**Data set of films that contain titanium with surface energy and ionisation energy**

This table lists 6 films that contain titanium with their surface energy and ionisation energy. All values were calculated with PBE in Quantum ESPRESSO.

| crystal | crystal structure | film | surface energy (J/m²) | ionisation energy (eV) |
|---|---|---|---|---|
| Ti3Pt3SiGe2(11-20) | P3m1 | 8.4 Å | 1.9 | 4.2 |
| SrTiNi2Sb2(11-20) | R3m | 6.5 Å | 1.0 | 3.8 |
| LuTiClO3(100) | C2/m | 4.8 Å | 0.7 | 6.8 |
| TiInAs2(11-20) | P3m1 | 6.3 Å | 0.4 | 4.9 |
| HfTiSe4(010) | P2_1/m | 7.7 Å | 0.4 | 6.0 |
| K2TiF6(10-10) | P-3m1 | 5.0 Å | 0.2 | 7.2 |

- Of all entries, K2TiF6(10-10) has the highest ionisation energy (7.2 eV) and SrTiNi2Sb2(11-20) the lowest (3.8 eV).
- As a tendency, ionisation energy drops as surface energy grows. Entries with a higher surface energy generally show a lower ionisation energy.
- One exception is LuTiClO3(100): its surface energy is higher than that of TiInAs2(11-20) (0.7 J/m² against 0.4 J/m²), yet its ionisation energy is higher, at 6.8 eV against 4.9 eV.